For 11 crystals of space group P-3m1 that contain oxygen, MACE-MPA-0 calculations in MACE 0.3.16 yield the mean nearest-neighbour distance, Debye temperature, bulk modulus and longitudinal speed of sound shown in the table.

| crystal | mean nearest-neighbour distance (Å) | elastic Debye temperature (K) | bulk modulus (GPa) | longitudinal speed of sound (km/s) |
|---|---|---|---|---|
| Ba3Zr2SnO9 | 2.285 | 488 | 143 | 6.4 |
| Ba2SrNb3O9 | 2.230 | 471 | 160 | 6.4 |
| Ba3Hf2TiO9 | 2.221 | 490 | 161 | 6.2 |
| LaSc2BiO6 | 2.144 | 407 | 132 | 5.9 |
| GaAg2BiO4 | 2.132 | 235 | 96 | 4.1 |
| LaYAu2O4 | 2.115 | 241 | 105 | 4.3 |
| GaAu2BiO4 | 2.104 | 186 | 97 | 3.5 |
| Sc2GaInO6 | 2.081 | 423 | 148 | 6.5 |
| AlGa4In3O12 | 1.998 | 493 | 165 | 6.5 |
| GaCu2BiO4 | 1.940 | 247 | 102 | 4.4 |
| MoTe2O9 | 1.913 | 627 | 159 | 7.8 |

MoTe2O9 has the highest longitudinal speed of sound in the table, at 7.8 km/s, and GaAu2BiO4 the lowest, at 3.5 km/s. A higher longitudinal speed of sound usually goes with a higher Debye temperature in this set. The trend fails for Sc2GaInO6 against Ba3Hf2TiO9: Sc2GaInO6 leads in longitudinal speed of sound (6.5 km/s against 6.2 km/s), but its Debye temperature is lower (423 K against 490 K). Moving one element down its group, the longitudinal speed of sound falls at each step: GaCu2BiO4 4.4 km/s, GaAg2BiO4 4.1 km/s, GaAu2BiO4 3.5 km/s.